Density, bulk modulus and Young's modulus: calculated values for crystals of space group Pm

The table lists the density, bulk modulus and Young's modulus of 7 crystals of space group Pm, calculated with MACE-MPA-0 in MACE.

```
crystal        density (g/cm³)  bulk modulus (GPa)  Young's modulus (GPa)
Co4W4B2AsP               13.36               317.2                 327.97
Hf2TiCo3SiGe2             9.58               174.1                 207.25
MgHfFe2Re2               12.27               165.2                 179.84
PdIr3SiGe3               12.28               164.0                 178.54
Ti5Pd3Si8                 5.52               127.2                 117.62
AlSb3As2P2                5.11                42.1                  40.46
TiTaTe2Se2                6.45                19.4                  33.96
```

With some exceptions, the crystals with higher bulk moduli are also those with higher densities. The tendency does not hold for Hf2TiCo3SiGe2 and PdIr3SiGe3. The bulk modulus of Hf2TiCo3SiGe2, 174.1 GPa, is higher than that of PdIr3SiGe3, 164.0 GPa, but its density, 9.58 g/cm³, is lower than the 12.28 g/cm³ of PdIr3SiGe3. Co4W4B2AsP has the highest density in the table (13.36 g/cm³). The lowest density is found for AlSb3As2P2 (5.11 g/cm³).